Calculated work function, mean nearest-neighbour distance, density of states near the Fermi level and surface energy of films with (001) faces

Calculations with r2SCAN in the unnamed plane-wave code yield the work function, mean nearest-neighbour distance, density of states near the Fermi level and surface energy of the 9 films with (001) faces in the table.

```
crystal       crystal structure    film  work function (eV)  mean nearest-neighbour distance (Å)  DOS within 0.2 eV of the Fermi level (states/eV per atom)  surface energy (J/m²)
CuAsS(001)                 Pnma   8.0 Å                5.02                                2.200                                                      0.544                   1.07
Sn4S5(001)                 I4/m   8.3 Å                4.68                                2.659                                                      0.450                   0.26
FeNi(001)                  Pmma  12.9 Å                4.60                                2.445                                                      0.592                   2.11
V3Cu2(001)               I4/mmm  13.7 Å                4.60                                2.532                                                      0.878                   2.30
NiSi(001)                  Pnma   8.4 Å                4.47                                2.254                                                      0.420                   2.04
Al2CoNi(001)               P2_1   4.6 Å                4.23                                2.340                                                      0.758                   2.10
Nb2W(001)                I4/mmm  19.4 Å                3.87                                2.766                                                      0.983                   2.60
Zr2Cu(001)               I4/mmm  22.1 Å                3.79                                2.837                                                      1.085                   2.29
Ti2N(001)                rutile   9.1 Å                3.13                                2.009                                                      0.826                   2.92
```

In the table, the highest surface energy belongs to Ti2N(001) (2.92 J/m²) and the lowest surface energy to Sn4S5(001) (0.26 J/m²). As a tendency, crystals whose density of states near the Fermi level is higher also have a higher surface energy. A counterexample is Zr2Cu(001), whose density of states near the Fermi level of 1.085 states/eV per atom is higher than the 0.826 states/eV per atom of Ti2N(001), while its surface energy, 2.29 J/m², is lower than the 2.92 J/m² found for Ti2N(001).